## Calculated density of states near the Fermi level, work function and surface energy for films that contain aluminium

We have now calculated the density of states near the Fermi level, work function and surface energy for 19 films that contain aluminium, using LDA in GPAW 26.7.0, and the results are collected in the table.

```
crystal,crystal structure,film,DOS within 0.2 eV of the Fermi level (states/eV per atom),work function (eV),surface energy (J/m²)
Al3CoAu(11-20),P3m1,6.1 Å,0.462,4.84,1.70
Al2CoRu(100),P2_1,9.3 Å,1.252,4.68,3.11
KYAl8(010),C2/m,4.3 Å,0.597,3.97,0.97
Al4CuRu(11-20),R-3m,6.1 Å,0.621,4.57,1.61
Al2Au(111),antifluorite,10.4 Å,0.550,4.42,1.30
AlCo(110),CsCl type,7.9 Å,0.703,5.11,2.55
NbAlN2(11-20),P-3m1,7.2 Å,0.344,3.95,2.91
Al5Cu(001),P2/m,6.7 Å,0.524,4.22,0.94
Al8Co3(100),C2/m,8.0 Å,0.435,4.06,1.06
TiTaAl4(010),Amm2,5.8 Å,0.613,4.51,2.04
Al3Co(111),Cu3Au type,4.3 Å,0.746,4.66,1.16
Al2CoCu(010),Cmmm,14.0 Å,0.713,4.75,2.22
AlRe2B2(110),Cmmm,5.8 Å,0.778,5.09,3.24
Al6CuIrMo(100),I4mm,4.0 Å,0.605,4.41,1.55
Al5Cu2(010),P-1,5.7 Å,0.430,4.35,1.14
Al3GaIn2As6(100),C2/m,6.8 Å,0.274,4.34,0.66
AlNi(10-11),P6/mmm,4.8 Å,0.644,4.35,2.58
AlCoNiAs(010),Pmc2_1,5.7 Å,0.680,4.72,2.44
MgAl2InSi2(100),Pmn2_1,4.0 Å,0.501,4.57,0.85
```

Where the density of states near the Fermi level is higher, the work function is usually larger too. The trend does not hold for AlNi(10-11) compared with Al3CoAu(11-20). With 0.644 states/eV per atom against 0.462 states/eV per atom, AlNi(10-11) has the higher density of states near the Fermi level, but its work function of 4.35 eV is smaller than that of Al3CoAu(11-20), which is 4.84 eV. The density of states near the Fermi level is highest for Al2CoRu(100) and lowest for Al3GaIn2As6(100), with values of 1.252 states/eV per atom and 0.274 states/eV per atom.